## Density, mean nearest-neighbour distance and lattice parameter b for a set of crystals of space group Pbam

We calculated the density, mean nearest-neighbour distance and lattice parameter b of 12 crystals of space group Pbam. The method was PET-OMAD-S, and the program was UPET. The results fill the table below. The mean atomic mass is simply worked out from the chemical formula, not from the calculations.

```
crystal,density (g/cm³),mean nearest-neighbour distance (Å),b (Å),mean atomic mass (u)
Cd2SnO4,7.6,2.1341,9.912,58
Ca2PbO4,6.1,2.2254,9.726,50
Al4Bi2O9,6.2,1.8582,8.155,45
Ca5Ga2As6,4.3,2.6730,13.040,61
V2O5,3.1,1.6913,11.850,26
Sr2HfO4,6.8,2.1960,10.168,60
Nb2O5,3.6,1.8473,11.959,38
Ba2PbO4,7.3,2.3421,10.604,78
Cd2PbO4,8.8,2.2117,9.949,71
Zn2SnO4,6.4,1.9528,9.571,45
Sc2Pt3Si2,11.0,2.5178,8.665,104
Ta2O5,5.9,1.8607,11.884,63
```

The mean atomic mass and the density tend to rise together. Where the mean atomic mass is higher, the density is usually higher too. The tendency does not hold for Ca5Ga2As6 and Zn2SnO4. With 61 u against 45 u, Ca5Ga2As6 has the higher mean atomic mass, but with 4.3 g/cm³ against 6.4 g/cm³, its density is lower. The atoms of Ca5Ga2As6 are heavier than those of Zn2SnO4. Yet Ca5Ga2As6 is the less dense of the two. The reason is space. Each atom of Ca5Ga2As6 takes up 23.22 Å³, against 11.56 Å³ in Zn2SnO4.